Here we look at 13 crystals of four elements. For each one, the table gives the elastic constant C13 and elastic constant C11, calculated with PBEsol using VASP 6.6.1.

| crystal | C13 (GPa) | C11 (GPa) |
|---|---|---|
| NaAlCd2Te4 (I-42m) | 29.4 | 47 |
| Cs2Mg2SbP (P4mm) | 11.8 | 55 |
| Zn3Cd2Te2S3 (R3m) | 37.5 | 75 |
| BaCaLi2Sb2 (P-3m1) | 18.8 | 81 |
| GaInAg2S4 (I-4) | 59.4 | 84 |
| K2Be2SbAs (P-6m2) | 8.3 | 108 |
| AlGaSbP (R3m) | 33.4 | 124 |
| Sc2AlGaS6 (R3) | 59.0 | 135 |
| GaInAg2O4 (P-3m1) | 89.2 | 187 |
| Hf2CoAuSn2 (R3m) | 89.5 | 226 |
| TiAlIrRu (P4mm) | 159.2 | 321 |
| TaAlPb2O6 (P4/mmm) | 118.1 | 363 |
| Al2GaInN4 (P4/mmm) | 153.4 | 461 |

The highest elastic constant C13 belongs to TiAlIrRu (159.2 GPa), and the lowest to K2Be2SbAs (8.3 GPa). There is a tendency here: a higher elastic constant C13 usually goes along with a higher elastic constant C11. NaAlCd2Te4 and K2Be2SbAs go against this. With 29.4 GPa, NaAlCd2Te4 has the higher elastic constant C13 (for K2Be2SbAs it is 8.3 GPa), but the elastic constant C11 of NaAlCd2Te4, 47 GPa, is lower than that of K2Be2SbAs, 108 GPa. GaInAg2S4 and AlGaSbP are another exception: GaInAg2S4 has the higher elastic constant C13 (59.4 GPa against 33.4 GPa), yet its elastic constant C11 is lower than that of AlGaSbP (84 GPa against 124 GPa). Averaged over the 4 crystals that contain antimony, the elastic constant C13 is 18.1 GPa. Over all the others, it is 88.3 GPa.